# Calculated net spin moments per atom for crystals of three elements

For 8 crystals of three elements I computed the net spin moments per atom with PW91 in VASP, and the results are collected in the table below. The crystal structures were relaxed beforehand with PBEsol. The mean atomic mass column comes straight from the chemical formula rather than from the calculations.

```json
[
  {"crystal": "TiCrO4 (Pmn2_1)", "net moment per atom (μB)": 0.33, "mean atomic mass (u)": 27.3},
  {"crystal": "TiVO4 (Cmmm)", "net moment per atom (μB)": 0.17, "mean atomic mass (u)": 27.1},
  {"crystal": "MnCo6Pt (Fm-3m)", "net moment per atom (μB)": 1.50, "mean atomic mass (u)": 75.5},
  {"crystal": "TiMnO3 (R-3)", "net moment per atom (μB)": 0.00, "mean atomic mass (u)": 30.2},
  {"crystal": "Ir2Pb2O5 (P4/mmm)", "net moment per atom (μB)": 0.18, "mean atomic mass (u)": 97.6},
  {"crystal": "MnCoP (Pnma)", "net moment per atom (μB)": 0.94, "mean atomic mass (u)": 48.3},
  {"crystal": "CaIrO3 (Cmcm)", "net moment per atom (μB)": 0.09, "mean atomic mass (u)": 56.1},
  {"crystal": "CrAuS2 (R-3m)", "net moment per atom (μB)": 0.00, "mean atomic mass (u)": 78.3}
]
```

Comparing the net spin moment per atom with the mean atomic mass row by row, no consistent pattern shows up. Averaged over the 5 entries that contain oxygen, the net spin moment per atom is 0.15 μB, while the remaining crystals average 0.81 μB.